**Calculated electron affinity, minimum direct gap and ionisation energy of films that contain selenium**

For 6 films that contain selenium, the electron affinity, minimum direct gap and ionisation energy were calculated with rev-vdW-DF2, using VASP 6.6.1. The results are given in the table below. The structures used here come from an earlier relaxation with r2SCAN.

```
crystal         crystal structure    film  electron affinity (eV)  minimum direct gap (eV)  ionisation energy (eV)
ZnCdSe2(11-20)               P3m1   4.1 Å                   3.874                      2.3                   6.134
Ca2TeSe(11-20)                R3m   9.5 Å                   3.095                      2.3                   5.314
CdPbSe2(10-10)             P6_3mc   3.7 Å                   4.082                      1.4                   5.260
InAgSe2(110)                I-42d   6.4 Å                   4.515                      1.3                   5.824
Pb3TeSe2(010)                C2/c  13.2 Å                   4.213                      0.7                   4.899
Ge6TeSe5(010)                  Cm  17.8 Å                   4.386                      0.7                   5.015
```

In most cases, a larger minimum direct gap goes together with a smaller electron affinity. Comparing InAgSe2(110) with Pb3TeSe2(010) shows an exception. The minimum direct gap of InAgSe2(110) is larger (1.3 eV against 0.7 eV), while its electron affinity is larger (4.515 eV against 4.213 eV).